## Calculated minimum direct gaps of crystals of space group R-3c

The following table gives 9 crystals of space group R-3c together with their minimum direct gaps, as obtained from HSEsol calculations run in the unnamed plane-wave code. The structures themselves come from an earlier relaxation with PBE, not from the method used for the properties. The column with the mean atomic mass follows from the formula alone, not from the calculations.

| crystal | minimum direct gap (eV) | mean atomic mass (u) |
|---|---|---|
| InBO3 | 4.7 | 34.73 |
| GaBO3 | 5.6 | 25.71 |
| AgNO3 | 3.5 | 33.97 |
| LiNO3 | 5.4 | 13.79 |
| AlBO3 | 7.8 | 17.16 |
| LaRhO3 | 2.2 | 57.96 |
| ScAlO3 | 5.7 | 23.99 |
| NaNO3 | 5.3 | 17.00 |
| ScCoO3 | 3.0 | 30.38 |

The minimum direct gap is largest for AlBO3 (7.8 eV) and smallest for LaRhO3 (2.2 eV). The minimum direct gap runs against the mean atomic mass here. In most pairs of crystals, the one with the higher mean atomic mass has the smaller minimum direct gap. One exception is worth pointing out: InBO3 has a higher mean atomic mass than ScCoO3 (34.73 u against 30.38 u), but its minimum direct gap is larger, 4.7 eV compared with 3.0 eV. Although the mean atomic mass is almost equal for AlBO3 (17.16 u) and NaNO3 (17.00 u), their minimum direct gap differs clearly, 7.8 eV against 5.3 eV.